For 16 crystals that contain oxygen we have calculated the minimum optical phonon frequency, density and formation energy with MACE-MPA-0, using MACE, and the results are collected in the following table.

| crystal | min. optical phonon at Γ (cm⁻¹) | density (g/cm³) | formation energy (eV/atom) |
|---|---|---|---|
| BaGeO3 (cubic perovskite) | 159.60 | 6.805 | -2.1991 |
| TiO2 (fluorite) | 147.65 | 4.705 | -2.9335 |
| BaCuO2 (Cmmm) | 61.03 | 6.030 | -1.6731 |
| ZrO2 (P4_2/nmc) | -35.79 | 5.799 | -3.4868 |
| BaCdSO (Cmcm) | -49.62 | 5.506 | -1.6168 |
| InAuO (P4_222) | -51.36 | 8.531 | -0.3197 |
| BaZrAl2O6 (P2_1/c) | -55.05 | 4.409 | -3.1471 |
| Li4TiCO6 (C2) | -56.44 | 2.438 | -2.3089 |
| TiSnPb2O6 (Amm2) | -69.64 | 8.172 | -1.9861 |
| Zr2NbSnO8 (Amm2) | -75.79 | 6.115 | -2.8062 |
| BaCaSn2O6 (Amm2) | -86.90 | 5.990 | -2.2917 |
| LaTiAl2O6 (Imm2) | -142.70 | 5.403 | -3.1328 |
| ZrTiN2O (Cm) | -145.85 | 5.357 | -1.9954 |
| NbBiO4 (P-4m2) | -148.70 | 8.041 | -2.0148 |
| Ca2HfNbO6 (P4/mmm) | -155.41 | 5.485 | -3.0887 |
| KYZr2O6 (P4/mmm) | -168.53 | 4.737 | -3.1690 |

One looks in vain here for a clear link between the formation energy and the minimum optical phonon frequency. Where a frequency in the table carries a minus sign, the frequency is in fact imaginary. This indicates that the crystal is not stable in the structure used for the calculation.